## Calculated density and mean nearest-neighbour distance for crystals that contain sulfur

For this part of the report, 12 crystals that contain sulfur were calculated with PBEsol+D3 in SIESTA, and their density and mean nearest-neighbour distance are given in the table. The mean atomic mass followed from the formula and was therefore not one of the calculated results.

```
crystal    structure  mean atomic mass (u)  density (g/cm³)  mean nearest-neighbour distance (Å)
MgS         wurtzite                 28.18            2.069                                2.448
NaLiS2          P3m1                 23.51            2.115                                2.445
SiS2            Ibam                 30.74            2.221                                2.157
Mg2SeS          P3m1                 39.91            2.732                                2.487
Al4Se3S          R3m                 47.11            3.297                                2.425
SnS2       CdI2 type                 60.94            4.627                                2.586
LiAgS       P4_2/mmc                 48.96            4.763                                2.552
GeSnTe2S2         C2                 85.11            4.803                                2.416
In2SeS        P6_3mc                 85.17            5.250                                2.587
InS             C2/m                 73.44            5.528                                2.549
Sb4Se3S3          Cm                 82.01            5.534                                2.748
Hg4Te3S         Pmm2                152.15            8.075                                2.662
```

- Of all the crystals in the table, Hg4Te3S had the highest density (8.075 g/cm³), and MgS had the lowest density (2.069 g/cm³).
- When the crystals were compared, those with a higher mean atomic mass mostly also had a higher density.
- This did not hold for GeSnTe2S2 and InS. The mean atomic mass of GeSnTe2S2 was higher, 85.11 u against 73.44 u, yet its density was lower, 4.803 g/cm³ against 5.528 g/cm³.
- The atoms of GeSnTe2S2 took up more room than those of InS (29.4 Å³ against 22.1 Å³ per atom), which made GeSnTe2S2 less dense even though its atoms were heavier.
- Another exception was In2SeS compared with Sb4Se3S3. With 85.17 u, In2SeS had the higher mean atomic mass (against 82.01 u for Sb4Se3S3), yet we obtained a lower density for In2SeS, 5.250 g/cm³ against 5.534 g/cm³.
- Even with heavier atoms, In2SeS ended up less dense than Sb4Se3S3. The reason was the volume per atom, which was 26.9 Å³ for In2SeS and only 24.6 Å³ for Sb4Se3S3.